Volume per atom and density of crystals that contain scandium

Below are volume per atom and density of 8 crystals that contain scandium. The values come from LDA calculations run in CP2K 2026.2.

| crystal | structure | volume per atom (Å³) | density (g/cm³) |
|---|---|---|---|
| Sc3AlInN5 | R3m | 10.64 | 5.41 |
| Sc2GeTeS3 | Imm2 | 21.35 | 4.29 |
| Sc2AlP3 | P-6m2 | 17.38 | 3.34 |
| Sc2InCuO4 | P-6m2 | 13.02 | 5.30 |
| Sc2GeTe2Se2 | R-3m | 27.02 | 5.05 |
| Sc2GaInN4 | Pmm2 | 10.91 | 6.29 |
| Sc2InN3 | Immm | 11.39 | 6.00 |
| Sc2ZnO4 | spinel | 11.42 | 4.55 |

The highest density in the table belongs to Sc2GaInN4 (6.29 g/cm³), the lowest to Sc2AlP3 (3.34 g/cm³). A larger volume per atom generally goes with a lower density, though not in every case.

An exception: Sc2GeTe2Se2 has a larger volume per atom than Sc2AlP3 (27.02 Å³, 17.38 Å³), while its density of 5.05 g/cm³ is higher than the 3.34 g/cm³ of Sc2AlP3. The mean atomic mass of Sc2GeTe2Se2 is 82.2 u, compared with 35.0 u for Sc2AlP3. This is why Sc2GeTe2Se2 ends up denser although each of its atoms takes more room. Density is mean atomic mass over volume per atom. With volume per atom of 11.39 Å³ and 11.42 Å³, Sc2InN3 and Sc2ZnO4 are near twins in that respect. In density they differ: 6.00 g/cm³ and 4.55 g/cm³.